For 8 crystals that contain silicon, the density, minimum direct gap and volume per atom given below were calculated with PW91 using VASP. Only the mean atomic mass is taken from the formula. The other values are calculated.

```
crystal          mean atomic mass (u)  density (g/cm³)  minimum direct gap (eV)  volume per atom (Å³)
SiSn (P3m1)                        73              4.3                    0.286                 28.12
SiGe2 (Pm)                         58              4.2                    0.602                 22.73
SiGe (Pmma)                        50              3.8                    0.609                 22.11
SiGe (Pmna)                        50              3.8                    0.579                 22.11
ZrHfSiO6 (P3m1)                    44              7.2                    2.454                 10.10
Si2SnO6 (C2)                       30              3.4                    3.433                 14.89
MgSiO3 (R-3)                       20              3.7                    5.997                  9.02
SiC (P3m1)                         20              3.2                    2.892                 10.50
```

The highest density belongs to ZrHfSiO6, at 7.2 g/cm³. The lowest belongs to SiC, at 3.2 g/cm³. The mean atomic mass and the density tend to rise together: a higher mean atomic mass usually means a higher density. For SiGe2 and ZrHfSiO6, the mean atomic mass is 58 u and 44 u, and the density is 4.2 g/cm³ and 7.2 g/cm³. Here the crystal with the higher mean atomic mass has the lower density, against the tendency. The volume per atom of SiGe2 is 22.73 Å³, compared with 10.10 Å³ for ZrHfSiO6. This explains why SiGe2 is less dense despite its heavier atoms, because density equals mean atomic mass divided by volume per atom. Densities calculated with PW91 are usually slightly too low, because the volumes are slightly too large.